The table below lists the mean nearest-neighbour distance, elastic constant C11, elastic constant C12 and elastic constant C44 of 10 elemental crystals, calculated with LDA in SIESTA.

```json
[
  {"crystal": "In", "structure": "bcc", "mean nearest-neighbour distance (Å)": 3.1864, "C11 (GPa)": 44.2, "C12 (GPa)": 49.3, "C44 (GPa)": 12},
  {"crystal": "Pb", "structure": "fcc", "mean nearest-neighbour distance (Å)": 3.4772, "C11 (GPa)": 53.0, "C12 (GPa)": 44.9, "C44 (GPa)": 16},
  {"crystal": "In", "structure": "I4/mmm", "mean nearest-neighbour distance (Å)": 3.2524, "C11 (GPa)": 53.6, "C12 (GPa)": 44.4, "C44 (GPa)": 10},
  {"crystal": "Se", "structure": "P3_121", "mean nearest-neighbour distance (Å)": 2.5085, "C11 (GPa)": 65.3, "C12 (GPa)": 18.7, "C44 (GPa)": 54},
  {"crystal": "Ga", "structure": "I4/mmm", "mean nearest-neighbour distance (Å)": 2.8780, "C11 (GPa)": 71.0, "C12 (GPa)": 48.1, "C44 (GPa)": 5},
  {"crystal": "Cd", "structure": "fcc", "mean nearest-neighbour distance (Å)": 3.0362, "C11 (GPa)": 113.8, "C12 (GPa)": 65.3, "C44 (GPa)": 0},
  {"crystal": "Al", "structure": "hcp", "mean nearest-neighbour distance (Å)": 2.8111, "C11 (GPa)": 121.4, "C12 (GPa)": 59.9, "C44 (GPa)": 13},
  {"crystal": "Bi", "structure": "Pm-3m", "mean nearest-neighbour distance (Å)": 3.2123, "C11 (GPa)": 148.3, "C12 (GPa)": 12.1, "C44 (GPa)": 6},
  {"crystal": "Au", "structure": "bcc", "mean nearest-neighbour distance (Å)": 2.7849, "C11 (GPa)": 195.2, "C12 (GPa)": 201.3, "C44 (GPa)": 99},
  {"crystal": "C", "structure": "R-3m", "mean nearest-neighbour distance (Å)": 1.4291, "C11 (GPa)": 1080.3, "C12 (GPa)": 221.3, "C44 (GPa)": 3}
]
```

Here the elastic constant C44 varies without clear regard to the elastic constant C11.